Let us work through a set of 10 crystals of space group P4/mmm. Their formation energy, elastic constant C11 and volume per atom were calculated with GPAW 26.7.0 at the LDA level and are listed below.

| crystal | formation energy (eV/atom) | C11 (GPa) | volume per atom (Å³) |
|---|---|---|---|
| Ba2ZrPbO6 | -2.8683 | 271.2 | 14.6 |
| Sr2ZrPbO6 | -2.8055 | 264.7 | 14.0 |
| Ca2ZrPbO6 | -2.6515 | 256.3 | 13.7 |
| HfTiN2 | -2.1079 | 555.1 | 10.3 |
| CsPbBr2Cl | -1.5588 | 64.2 | 36.9 |
| Mg3ZnSe4 | -1.0569 | 136.7 | 19.1 |
| Al2CoIr | -0.7963 | 371.9 | 12.1 |
| RbMg4As2P | -0.6660 | 91.6 | 23.8 |
| NbCo2Rh | -0.3473 | 441.5 | 12.2 |
| Ta3Nb | 0.0002 | 288.4 | 17.2 |

Of all the crystals listed, HfTiN2 has the highest elastic constant C11, 555.1 GPa, while CsPbBr2Cl has the lowest, 64.2 GPa. Here the two properties run against each other: where the elastic constant C11 is higher, the volume per atom is usually smaller.

An exception appears with Ta3Nb and Ca2ZrPbO6. Although Ta3Nb has the higher elastic constant C11 (288.4 GPa against 256.3 GPa), its volume per atom of 17.2 Å³ is larger than the 13.7 Å³ of Ca2ZrPbO6. In the sequence Ca2ZrPbO6 256.3 GPa, Sr2ZrPbO6 264.7 GPa, Ba2ZrPbO6 271.2 GPa, only one element is replaced by the next one down its group, and each step raises the elastic constant C11.

As a rule, LDA slightly underestimates volumes and therefore slightly overestimates densities.